Below are the calculated density and volume per atom of 15 crystals of space group Fm-3m. All values were obtained with SevenNet-l3i5 in SevenNet 0.13.0.

| crystal | density (g/cm³) | volume per atom (Å³) |
|---|---|---|
| TiAlBi2O6 | 8.416 | 11.618 |
| BiF3 | 9.236 | 11.955 |
| Sr2MnFeO6 | 5.279 | 12.018 |
| CaTi2SnO6 | 4.840 | 12.025 |
| Sr2NbAlO6 | 5.307 | 12.237 |
| Sr2MgReO6 | 6.300 | 12.698 |
| NbFe3 | 8.356 | 12.938 |
| Sr2HfTiO6 | 6.262 | 13.196 |
| Sr2ZrFeO6 | 5.242 | 13.251 |
| ZrFePb2O6 | 8.178 | 13.350 |
| SrHf2PbO6 | 8.691 | 14.287 |
| Li3As | 2.766 | 14.369 |
| Sr2ZrHfO6 | 6.199 | 14.491 |
| Ba2TaInO6 | 7.473 | 14.808 |
| NbW3 | 16.021 | 16.698 |

The volume per atom ranges from 11.618 Å³ for TiAlBi2O6 to 16.698 Å³ for NbW3. The volume per atom and the density show no clear relation in this table. The density follows from the mean atomic mass and the volume per atom: mass in u divided by volume in Å³, times 1.6605, gives g/cm³. Although SrHf2PbO6 and Li3As differ little in volume per atom, with 14.287 Å³ and 14.369 Å³, the density is 8.691 g/cm³ for SrHf2PbO6 and 2.766 g/cm³ for Li3As. Crystals that contain titanium, 3 in number, average a volume per atom of 12.280 Å³. The rest average 13.592 Å³.